# Exercise: effective electron mass, minimum direct gap and volume per atom for a set of crystals that contain oxygen

We begin with a table of 13 crystals that contain oxygen, giving the effective electron mass, minimum direct gap and volume per atom of each as calculated with r2SCAN in the program VASP 6.6.1.

| crystal | structure | electron mass (mₑ) | minimum direct gap (eV) | volume per atom (Å³) |
|---|---|---|---|---|
| Si3GeO8 | P312 | 0.688 | 5.393 | 16.155 |
| HfO2 | P2_1/c | 1.365 | 4.667 | 11.378 |
| La4LuSc3O12 | P-1 | 1.442 | 4.365 | 13.718 |
| Sr3Zr2HfO9 | Cmmm | 0.514 | 4.287 | 14.147 |
| Si2SnO6 | C2 | 0.577 | 4.269 | 14.045 |
| GaHO2 | Pmn2_1 | 0.307 | 4.054 | 7.890 |
| Li2O | Pn-3m | 0.555 | 3.781 | 11.878 |
| Zn2AlGa3O8 | R-3m | 0.285 | 3.639 | 10.148 |
| HfSnO4 | R-3m | 0.379 | 3.409 | 10.786 |
| TaTl3O4 | I-43m | 0.451 | 3.162 | 20.234 |
| AgGeBO4 | I-4 | 0.399 | 2.619 | 11.969 |
| GaInO3 | Pnma | 0.204 | 2.460 | 10.584 |
| ZnAgAsO4 | I-4 | 0.348 | 1.910 | 14.632 |

No crystal in the table exceeds the effective electron mass of La4LuSc3O12, which is 1.442 mₑ, and none falls below that of GaInO3, which is 0.204 mₑ. The effective electron mass and the minimum direct gap broadly rise together: the crystals with a larger effective electron mass are, for the most part, those with a larger minimum direct gap. Compare TaTl3O4 with GaHO2. The effective electron mass of TaTl3O4 is larger (0.451 mₑ against 0.307 mₑ), while its minimum direct gap is smaller (3.162 eV against 4.054 eV). A further case runs against the trend. For AgGeBO4 the effective electron mass is 0.399 mₑ and for Zn2AlGa3O8 it is 0.285 mₑ, so AgGeBO4 has the larger effective electron mass. Even so, the minimum direct gap of AgGeBO4, 2.619 eV, is smaller than the 3.639 eV of Zn2AlGa3O8. Averaged over the 3 crystals that contain gallium, the effective electron mass comes to 0.265 mₑ, compared with 0.672 mₑ for the rest. Calculations of this kind do not show whether all of these crystals can be made, and some of them exist only on paper.